Calculated shear modulus, elastic constant C12 and effective electron mass for 8 crystals that contain magnesium. Method PBEsol, program VASP 6.6.1.

| crystal | structure | shear modulus (GPa) | C12 (GPa) | electron mass (mₑ) |
|---|---|---|---|---|
| MgCd2Te3 | I-4m2 | 13.2 | 24.08 | 0.098 |
| Mg2Cd2TeSe3 | P3m1 | 13.8 | 39.13 | 0.114 |
| MgS | wurtzite | 17.8 | 50.50 | 0.256 |
| MgZn2HgS4 | P3m1 | 21.9 | 51.06 | 0.148 |
| Mg4HgS5 | R3m | 17.3 | 51.30 | 0.205 |
| MgHgS2 | P6_3mc | 16.2 | 52.09 | 0.107 |
| Ca2MgO3 | P-3m1 | 81.0 | 79.54 | 0.657 |
| MgZnGeSnO6 | R3 | 75.7 | 140.24 | 0.249 |

Crystals with a larger effective electron mass mostly have a higher shear modulus as well. Mg2Cd2TeSe3 and MgHgS2 go against the trend. Effective electron mass: 0.114 mₑ and 0.107 mₑ. Shear modulus: 13.8 GPa and 16.2 GPa, so the shear modulus of Mg2Cd2TeSe3 is lower. The largest effective electron mass belongs to Ca2MgO3 (0.657 mₑ) and the smallest to MgCd2Te3 (0.098 mₑ).